Crystals that contain aluminium, effective electron mass and minimum direct gap

Here are calculated effective electron mass and minimum direct gap for 13 crystals that contain aluminium. The calculations were done with r2SCAN in the unnamed code. Structure relaxation was done earlier with PBE, and I kept those structures here. The mean atomic mass needs no calculation and follows directly from each formula.

| crystal | electron mass (mₑ) | minimum direct gap (eV) | mean atomic mass (u) |
|---|---|---|---|
| AlPO4 (P3_121) | 0.51 | 6.346 | 20 |
| KAlF4 (I-4m2) | 0.60 | 7.240 | 24 |
| Al2SiGeO7 (Cm) | 0.45 | 4.169 | 24 |
| Sc7AlN8 (C2/m) | 0.28 | 1.522 | 28 |
| Al3Ga2CuO8 (P1) | 0.53 | 0.836 | 29 |
| Y2Al3BN6 (Cm) | 0.48 | 2.645 | 29 |
| GaAlN2 (Cm) | 0.25 | 3.229 | 31 |
| YAlN2 (C2/m) | 0.33 | 2.397 | 36 |
| Al2Ga3InN6 (P-4m2) | 0.21 | 1.747 | 38 |
| YAlIn2N4 (I4/mmm) | 0.11 | 0.949 | 50 |
| AlGa2In3P6 (Cm) | 0.13 | 1.235 | 58 |
| GaAlAs2 (Cm) | 0.11 | 1.284 | 62 |
| Al2Ga3SbAs4 (Imm2) | 0.07 | 0.800 | 68 |

Crystals with a higher mean atomic mass mostly have a smaller effective electron mass, though not in every case. One exception is Al3Ga2CuO8: its mean atomic mass is higher than that of Al2SiGeO7 (29 u against 24 u), yet its effective electron mass is larger (0.53 mₑ against 0.45 mₑ). Mean effective electron mass: 0.50 mₑ for the 3 crystals that contain oxygen, 0.26 mₑ for all others.